## Results for films with (11-20) faces: mean nearest-neighbour distance and surface energy

The following table gives the mean nearest-neighbour distance and surface energy for 14 films with (11-20) faces. The values are results of SevenNet-l3i5 calculations run in SevenNet.

| crystal | crystal structure | film | mean nearest-neighbour distance (Å) | surface energy (J/m²) |
|---|---|---|---|---|
| ZnCdTeSe(11-20) | R3m | 6.6 Å | 2.543 | 0.269 |
| AlInSbP(11-20) | R3m | 6.3 Å | 2.508 | 0.370 |
| AlBAs2(11-20) | R3m | 9.3 Å | 2.171 | 0.394 |
| BaSrNF(11-20) | R3m | 3.8 Å | 2.429 | 0.401 |
| In3AsP2(11-20) | P3m1 | 8.4 Å | 2.585 | 0.515 |
| Ga2AsP(11-20) | P3m1 | 7.8 Å | 2.369 | 0.561 |
| MgAl2(11-20) | P-3m1 | 5.9 Å | 2.779 | 0.634 |
| SrAlGe(11-20) | P-6m2 | 6.4 Å | 2.770 | 0.652 |
| Ti2PBr(11-20) | P-6m2 | 5.1 Å | 2.515 | 0.801 |
| AlGaO3(11-20) | R3c | 9.8 Å | 1.869 | 1.504 |
| Fe(11-20) | hcp | 3.6 Å | 2.273 | 1.968 |
| FeNi(11-20) | R-3m | 5.0 Å | 2.387 | 2.047 |
| TiNbAl2Ru4(11-20) | R-3m | 6.4 Å | 2.568 | 2.200 |
| CrNi3(11-20) | P-6m2 | 3.7 Å | 2.357 | 2.441 |

Within this set, the surface energy shows no evident dependence on the mean nearest-neighbour distance.